Crystals that contain sulfur and their calculated band gaps

Using mBJ in VASP 6.6.1, we obtain the band gaps of 6 crystals that contain sulfur. The table below lists the results. Before these calculations, the crystal structures are relaxed with rVV10. We take the mean atomic mass directly from the formula rather than from the calculations.

| crystal | structure | mean atomic mass (u) | band gap (eV) |
|---|---|---|---|
| Ge2SeS | P2_1/m | 64.1 | 1.528 |
| Ge2SeS | Pmn2_1 | 64.1 | 1.432 |
| Sn4TeSeS2 | Pm | 93.2 | 0.784 |
| ZnSnS2 | Pm | 62.1 | 0.290 |
| MoS3 | P2_1/m | 48.0 | 0.652 |
| HgSnS2 | Pm | 95.9 | 0.000 |

The band gap is largest for Ge2SeS (P2_1/m), at 1.528 eV, and smallest for HgSnS2, at 0.000 eV. We find no clear connection between the mean atomic mass and the band gap of these crystals. The 3 crystals that contain selenium have a mean band gap of 1.248 eV, the others a mean of 0.314 eV.